# Calculated band gaps for crystals of four elements

Below you'll find the band gaps of 7 crystals of four elements. Everything was calculated in Quantum ESPRESSO 7.5 at the PBEsol level. The structures themselves were relaxed beforehand with PBE. The mean atomic mass is fixed by the formula alone and isn't an output of the calculations.

<table>
<tr><th>crystal</th><th>band gap (eV)</th><th>mean atomic mass (u)</th></tr>
<tr><td>CaAs2H4O8 (P-1)</td><td>3.8</td><td>21.5</td></tr>
<tr><td>Mg6ZnCdO8 (P4/mmm)</td><td>1.2</td><td>28.2</td></tr>
<tr><td>ZrHfSi2O8 (I-4)</td><td>4.2</td><td>37.8</td></tr>
<tr><td>Mg2ScTaS6 (Fm-3m)</td><td>0.0</td><td>46.7</td></tr>
<tr><td>GaIn2BP4 (P-4m2)</td><td>0.4</td><td>54.3</td></tr>
<tr><td>Co2PdPtO4 (P2/m)</td><td>0.0</td><td>60.4</td></tr>
<tr><td>CaFeCoBi2 (I-4m2)</td><td>0.0</td><td>114.6</td></tr>
</table>

Band gap and mean atomic mass mostly pull in opposite directions in this table. ZrHfSi2O8 and CaAs2H4O8 don't follow the trend. The band gap of ZrHfSi2O8 is 4.2 eV, that of CaAs2H4O8 3.8 eV, yet ZrHfSi2O8 has the higher mean atomic mass: 37.8 u against 21.5 u.

The calculations say nothing about whether each of these crystals can be made, and some of them exist only on paper.